Crystals that contain gold: minimum optical phonon frequency, maximum zone-centre phonon frequency without LO shift, density and volume per atom

We calculated the minimum optical phonon frequency, maximum zone-centre phonon frequency without LO shift, density and volume per atom of 8 crystals that contain gold. The method was optB88-vdW, and the program was SIESTA.

```
crystal      structure  min. optical phonon at Γ (cm⁻¹)  max. phonon at Γ, no LO shift (cm⁻¹)  density (g/cm³)  volume per atom (Å³)
AuO2              R-3m                           309.14                                   432             9.94                 12.76
Al2Au     antifluorite                           207.82                                   246             7.29                 19.06
AgAu2Pd          F-43m                           111.17                                   170            14.58                 17.32
MnAu2           I4/mmm                           107.30                                   184            14.61                 17.01
LiMgAuSn         F-43m                           104.32                                   328             7.60                 18.95
RbKAu2         Heusler                            41.12                                   138             7.02                 30.64
Ag3AuCl4         P-43m                           −34.13                                   205             5.00                 27.51
Li2Au3H6          C2/m                          −282.87                                  2124             7.55                 12.21
```

In this table, the volume per atom mostly falls as the density rises. A few crystals may depart from this. An example against the trend is AgAu2Pd. Its density of 14.58 g/cm³ exceeds the 7.55 g/cm³ of Li2Au3H6. Its volume per atom of 17.32 Å³ is nonetheless larger than that of Li2Au3H6, which is 12.21 Å³.

Despite a larger volume per atom, AgAu2Pd is denser than Li2Au3H6. The heavier atoms of AgAu2Pd are the cause. Their mean mass is 152 u, against 56 u for Li2Au3H6, and density is mean atomic mass over volume per atom. The density of MnAu2 is the highest in this set, at 14.61 g/cm³. At the other end, Ag3AuCl4 has a density of 5.00 g/cm³. In the table of phonon frequencies, imaginary frequencies are listed as negative numbers. Where such a value appears, the structure is not stable as given.